Crystals that contain oxygen compared by formation energy, volume per atom and net spin moment per atom

The values below are calculated with PBE+U in VASP and cover the formation energy, volume per atom and net spin moment per atom of 14 crystals that contain oxygen.

```json
[
  {"crystal": "Na2Co2C3O9", "structure": "Amm2", "formation energy (eV/atom)": -1.765, "volume per atom (Å³)": 13.5, "net moment per atom (μB)": 0.0},
  {"crystal": "Sr2Ca2Mn9O17", "structure": "C2", "formation energy (eV/atom)": -2.349, "volume per atom (Å³)": 12.8, "net moment per atom (μB)": 1.2},
  {"crystal": "Sr2NiWO6", "structure": "I4/m", "formation energy (eV/atom)": -2.618, "volume per atom (Å³)": 12.8, "net moment per atom (μB)": 0.0},
  {"crystal": "NaFe2AgO3", "structure": "P2_12_12_1", "formation energy (eV/atom)": -1.198, "volume per atom (Å³)": 13.7, "net moment per atom (μB)": 0.0},
  {"crystal": "MnCuSe2O6", "structure": "P2_1/c", "formation energy (eV/atom)": -1.329, "volume per atom (Å³)": 12.6, "net moment per atom (μB)": 0.4},
  {"crystal": "Li4VReO6", "structure": "C2/c", "formation energy (eV/atom)": -2.266, "volume per atom (Å³)": 9.3, "net moment per atom (μB)": 0.3},
  {"crystal": "ScMn4AlO7", "structure": "P6_3/mmc", "formation energy (eV/atom)": -2.590, "volume per atom (Å³)": 12.7, "net moment per atom (μB)": 0.0},
  {"crystal": "RbLiCoO2", "structure": "Cccm", "formation energy (eV/atom)": -1.543, "volume per atom (Å³)": 14.2, "net moment per atom (μB)": 0.0},
  {"crystal": "GaFe2O4", "structure": "Imma", "formation energy (eV/atom)": -1.837, "volume per atom (Å³)": 11.0, "net moment per atom (μB)": 0.1},
  {"crystal": "SrMn3Fe4O12", "structure": "Immm", "formation energy (eV/atom)": -1.940, "volume per atom (Å³)": 10.7, "net moment per atom (μB)": 0.2},
  {"crystal": "Sr2MnCr3O8", "structure": "P2_1", "formation energy (eV/atom)": -2.367, "volume per atom (Å³)": 14.3, "net moment per atom (μB)": 0.9},
  {"crystal": "Ca2VCu2O5", "structure": "Cmmm", "formation energy (eV/atom)": -2.070, "volume per atom (Å³)": 12.7, "net moment per atom (μB)": 0.0},
  {"crystal": "KGdC2O6", "structure": "C2/c", "formation energy (eV/atom)": -2.559, "volume per atom (Å³)": 14.0, "net moment per atom (μB)": 0.7},
  {"crystal": "Na4Li2MnO4", "structure": "P4_2/nmc", "formation energy (eV/atom)": -1.713, "volume per atom (Å³)": 12.7, "net moment per atom (μB)": 0.5}
]
```

The net spin moment per atom separates ScMn4AlO7 (0.0 μB) clearly from KGdC2O6 (0.7 μB), even though their values of formation energy are nearly equal at -2.590 eV/atom and -2.559 eV/atom. We find no clear connection between the formation energy and the net spin moment per atom of these crystals. Averaged over the 6 crystals that contain manganese, the net spin moment per atom is 0.5 μB, compared with 0.1 μB for the rest.